We calculated the maximum atomic spin moment and degree of spin polarisation near the Fermi level of 7 crystals that contain antimony with WC, using FLEUR, and list them in the table. The geometries were taken from an earlier relaxation with PBE, a method different from the one used here. Unlike the other columns, the mean atomic mass is not calculated but taken from the chemical formula.

```
crystal	structure	mean atomic mass (u)	max. spin moment of an atom (μB)	degree of spin polarisation (%)
Nd2SbO2	I4/mmm	88	3.0	96.82
PrSbTe	P4/nmm	130	2.0	95.92
MnNiSb	half-Heusler	78	3.7	95.13
InCoAu2Sb	P3m1	138	1.6	64.49
MnPdSb	half-Heusler	94	3.9	48.39
Mn2NiAuSb2	R3m	102	4.0	46.63
MnCuSb	half-Heusler	80	3.9	27.55
```

- The degree of spin polarisation near the Fermi level ranges from 27.55 % for MnCuSb up to 96.82 % for Nd2SbO2.
- Crystals with a higher degree of spin polarisation near the Fermi level tend to have a smaller maximum atomic spin moment.
- One exception is Nd2SbO2, which has a higher degree of spin polarisation near the Fermi level than InCoAu2Sb (96.82 % against 64.49 %) but a larger maximum atomic spin moment (3.0 μB against 1.6 μB).
- If we separate the 4 crystals that contain manganese from the rest, their mean degree of spin polarisation near the Fermi level is 54.42 %, compared with 85.74 % for the rest.
- Nd2SbO2 and PrSbTe have nearly the same degree of spin polarisation near the Fermi level, 96.82 % and 95.92 %, but clearly different maximum atomic spin moments, 3.0 μB and 2.0 μB.